# Volume per atom, Poisson's ratio and band gap for a set of crystals of three elements

Calculated volume per atom, Poisson's ratio and band gap are tabulated for 6 crystals of three elements. Calculations were done with PBE+D3 in Quantum ESPRESSO.

| crystal | volume per atom (Å³) | Poisson's ratio | band gap (eV) |
|---|---|---|---|
| BaLiCl3 (cubic perovskite) | 23.136 | 0.252 | 4.3 |
| Al4P3N (P-43m) | 17.431 | 0.266 | 0.6 |
| BaLiF3 (cubic perovskite) | 12.966 | 0.247 | 6.7 |
| BaLiH3 (cubic perovskite) | 12.482 | 0.111 | 2.4 |
| Ge2CO2 (I-4m2) | 12.393 | 0.190 | 1.5 |
| B4P3N (P-43m) | 10.083 | 0.132 | 0.6 |

A tendency is seen: as the Poisson's ratio rises, the volume per atom mostly rises with it. Compare Al4P3N (Poisson's ratio 0.266, volume per atom 17.431 Å³) with BaLiCl3 (Poisson's ratio 0.252, volume per atom 23.136 Å³). Al4P3N has the higher Poisson's ratio, yet the smaller volume per atom. The Poisson's ratio ranges from 0.111 for BaLiH3 to 0.266 for Al4P3N.